The 8 crystals of space group R-3m that contain rhodium in the table below were treated with MACE-MPA-0 in MACE 0.3.16, and their calculated elastic constant C11, elastic constant C13 and volume per atom are listed.

<table>
<tr><th>crystal</th><th>C11 (GPa)</th><th>C13 (GPa)</th><th>volume per atom (Å³)</th></tr>
<tr><td>Co2NiRh</td><td>386</td><td>108</td><td>12.1</td></tr>
<tr><td>Co3Rh</td><td>393</td><td>108</td><td>12.0</td></tr>
<tr><td>Co2RhIr</td><td>503</td><td>121</td><td>13.0</td></tr>
<tr><td>Zr2AlRh4Sb</td><td>170</td><td>114</td><td>16.8</td></tr>
<tr><td>Li2ScTaRh4</td><td>226</td><td>95</td><td>14.6</td></tr>
<tr><td>Hf2Al3Rh</td><td>234</td><td>90</td><td>16.9</td></tr>
<tr><td>Rh3Pb2Te2</td><td>110</td><td>46</td><td>22.5</td></tr>
<tr><td>Co2RhRu</td><td>454</td><td>115</td><td>12.8</td></tr>
</table>

Crystals with a higher elastic constant C13 generally have a higher elastic constant C11 as well. This tendency is not without exceptions. Zr2AlRh4Sb has a higher elastic constant C13 than Hf2Al3Rh (114 GPa against 90 GPa), yet its elastic constant C11 is lower (170 GPa against 234 GPa). The elastic constant C13 of Zr2AlRh4Sb (114 GPa) is close to that of Co2RhRu (115 GPa), whereas their elastic constants C11 differ appreciably (170 GPa and 454 GPa).